We consider 11 crystals of space group P3m1 that contain selenium. Their band gaps were calculated at the PBEsol level with Quantum ESPRESSO and are listed in the table. The crystal structures had been relaxed with PBE+D3(BJ) before these calculations. The mean atomic mass in the table is not a result of the calculations but follows directly from the formula. Calculations with PBEsol usually underestimate band gaps relative to measurement.

| crystal | mean atomic mass (u) | band gap (eV) |
|---|---|---|
| Nb2TeSe3 | 92 | 0.00 |
| NaLiNbSe2 | 56 | 0.00 |
| VW3SeS7 | 75 | 0.00 |
| NbPt3Se4S4 | 94 | 0.00 |
| GeSeS | 61 | 0.00 |
| Mo4Se3S5 | 65 | 0.27 |
| Ga2In2Se3S | 80 | 0.34 |
| HfSeS | 97 | 0.47 |
| SiSeS | 46 | 0.52 |
| WMo3Se3S5 | 72 | 0.54 |
| SnSeS | 77 | 0.64 |

Along SiSeS 0.52 eV, GeSeS 0.00 eV, SnSeS 0.64 eV, where a single element moves down its group, the band gap neither rises nor falls consistently. The mean atomic mass does not follow the band gap in any evident way here. Averaged over the 3 crystals that contain niobium, the band gap is 0.00 eV. For the remaining crystals, the average is 0.35 eV.